### Table of formation energy and mean nearest-neighbour distance for crystals that contain sulfur

Calculations with r2SCAN in GPAW give the formation energy and mean nearest-neighbour distance of the 6 crystals that contain sulfur listed below. No calculation enters the mean atomic mass, which is fixed by the formula of each crystal.

<table>
<tr><th>crystal</th><th>formation energy (eV/atom)</th><th>mean atomic mass (u)</th><th>mean nearest-neighbour distance (Å)</th></tr>
<tr><td>TiS2 (I4_1/amd)</td><td>-1.3660</td><td>37.3</td><td>2.389</td></tr>
<tr><td>Cu2HgSnSe2S2 (Fmm2)</td><td>-0.3720</td><td>83.6</td><td>2.396</td></tr>
<tr><td>NaSbS2 (P4/mmm)</td><td>-0.6832</td><td>52.2</td><td>2.698</td></tr>
<tr><td>Ti6FeTeS (P-6)</td><td>-0.5855</td><td>55.9</td><td>2.507</td></tr>
<tr><td>Li3PS4 (I-42m)</td><td>-1.0780</td><td>22.5</td><td>2.206</td></tr>
<tr><td>Cd2SnSe2S (I4mm)</td><td>-0.5638</td><td>88.9</td><td>2.728</td></tr>
</table>

There is a tendency for the mean atomic mass to be higher in crystals whose mean nearest-neighbour distance is larger. Compare NaSbS2 with Cu2HgSnSe2S2: a larger mean nearest-neighbour distance for NaSbS2 (2.698 Å against 2.396 Å) comes with a lower mean atomic mass (52.2 u against 83.6 u). Of all entries, Cd2SnSe2S shows the largest mean nearest-neighbour distance and Li3PS4 the smallest mean nearest-neighbour distance. With almost equal mean nearest-neighbour distances (2.389 Å and 2.396 Å), TiS2 and Cu2HgSnSe2S2 still differ clearly in mean atomic mass, at 37.3 u and 83.6 u.